We calculated the formation energy and density of states near the Fermi level of 7 crystals that contain germanium with WC. The calculations were run in SIESTA, and the results are collected in the table below. The mean atomic mass is given from the formula of each crystal. No calculation of the structure enters it.

```
crystal,structure,formation energy (eV/atom),mean atomic mass (u),DOS within 0.2 eV of the Fermi level (states/eV per atom)
NiPdPt2Ge4,Pm,-0.423,105.7,0.30
Ni2Pt2SiGe,P4mm,-0.510,101.4,0.14
PdPtSiGe,Pmn2_1,-0.553,100.6,0.26
LaAlGe,P4/nmm,-0.534,79.5,0.66
Ni2Pd2SiGe,P4mm,-0.567,71.8,0.17
GeP3,R-3m,-0.053,41.4,0.22
Si2GeC,R3m,0.335,35.2,0.22
```

The highest density of states near the Fermi level in the table belongs to LaAlGe (0.66 states/eV per atom). The lowest density of states near the Fermi level belongs to Ni2Pt2SiGe (0.14 states/eV per atom). For these crystals the mean atomic mass and the density of states near the Fermi level appear unrelated, at least in any way that is clear from the table. Of the crystals listed, 4 contain silicon. Their mean density of states near the Fermi level is 0.20 states/eV per atom, while that of the others is 0.39 states/eV per atom.